# Calculated volume per atom, isotopically pure lattice thermal conductivity at 300 K and minimum direct gap of crystals that contain selenium

We calculated the volume per atom, isotopically pure lattice thermal conductivity at 300 K and minimum direct gap of 13 crystals that contain selenium with r2SCAN, using the unnamed plane-wave code. The values are collected below.

```
crystal      structure  volume per atom (Å³)  lattice thermal conductivity at 300 K, single isotopes (W/(m K))  minimum direct gap (eV)
CdAg2SnSe4       I-42m                  28.0                                                              0.72                      0.2
Cd3HgSe4          P3m1                  29.0                                                              1.87                      0.5
Cd5Te2Se2S         R3m                  30.6                                                              4.06                      0.5
InCd2AgSe4       I-42m                  28.5                                                              2.26                      0.7
BeCd5Te4Se2       P3m1                  31.0                                                              3.24                      0.7
Zn6Te3Se2S        P3m1                  25.1                                                              7.68                      1.0
ZnCd3Se4          P3m1                  27.3                                                              4.76                      1.1
BaSe3          P-42_1m                  29.0                                                              1.03                      1.4
Zn3Cd2SeS4       I-4m2                  22.3                                                              5.84                      1.8
Zn3CdSe2S2        P3m1                  22.5                                                              9.08                      1.8
Ga2Se2S           Imm2                  24.3                                                             10.46                      1.9
MgCdSe2          I-42d                  27.5                                                              6.24                      2.1
Sr3SeS2          P-3m1                  28.6                                                              7.07                      3.2
```

The minimum direct gap and the isotopically pure lattice thermal conductivity at 300 K tend to rise together: where the minimum direct gap is larger, the isotopically pure lattice thermal conductivity at 300 K is usually higher. Compare BaSe3 and Cd5Te2Se2S: the minimum direct gap of BaSe3 is larger (1.4 eV against 0.5 eV), while its isotopically pure lattice thermal conductivity at 300 K of 1.03 W/(m K) is lower than the 4.06 W/(m K) of Cd5Te2Se2S.